**Calculated mean nearest-neighbour distance, minimum direct gap, ionisation energy and electron affinity of single layers**

Below, 20 single layers are listed together with their mean nearest-neighbour distance, minimum direct gap, ionisation energy and electron affinity. All values were obtained from calculations with r2SCAN in VASP.

| crystal | mean nearest-neighbour distance (Å) | minimum direct gap (eV) | ionisation energy (eV) | electron affinity (eV) |
|---|---|---|---|---|
| BAs | 1.945 | 1.0 | 5.1 | 4.1 |
| AlBAs2 | 2.054 | 1.9 | 5.3 | 3.5 |
| ZrHfO4 | 2.093 | 5.2 | 8.2 | 3.2 |
| P | 2.244 | 2.4 | 6.4 | 4.2 |
| Al3Se2S | 2.390 | 2.3 | 6.1 | 3.8 |
| CuBr | 2.456 | 2.1 | 5.4 | 3.4 |
| TiSeS | 2.459 | 0.9 | 6.7 | 5.8 |
| HfTiS4 | 2.459 | 0.7 | 6.4 | 5.7 |
| TiSn2S6 | 2.493 | 0.9 | 7.1 | 6.3 |
| ZnGeBr6 | 2.512 | 1.9 | 7.3 | 5.4 |
| HfSnS4 | 2.547 | 1.4 | 6.9 | 6.2 |
| PtSnSe4 | 2.554 | 1.5 | 5.8 | 4.7 |
| CuI | 2.582 | 2.6 | 5.0 | 2.3 |
| GeSnSe4 | 2.603 | 0.7 | 6.1 | 5.6 |
| Zn3CdBr8 | 2.646 | 4.1 | 7.4 | 3.4 |
| CdCl2 | 2.652 | 4.7 | 8.4 | 3.7 |
| AgBr | 2.741 | 2.2 | 6.7 | 4.5 |
| HfBr2 | 2.750 | 1.1 | 4.4 | 3.4 |
| GeBr2 | 2.823 | 3.2 | 6.7 | 4.1 |
| Sb | 2.870 | 2.0 | 5.1 | 3.6 |

The mean minimum direct gap is 0.8 eV among the 3 crystals that contain titanium and 2.4 eV among the others. Crystals with a larger minimum direct gap tend to have a smaller electron affinity. The tendency is not followed by P and HfBr2. Although the minimum direct gap of P is larger (2.4 eV against 1.1 eV), its electron affinity is larger than that of HfBr2 (4.2 eV against 3.4 eV).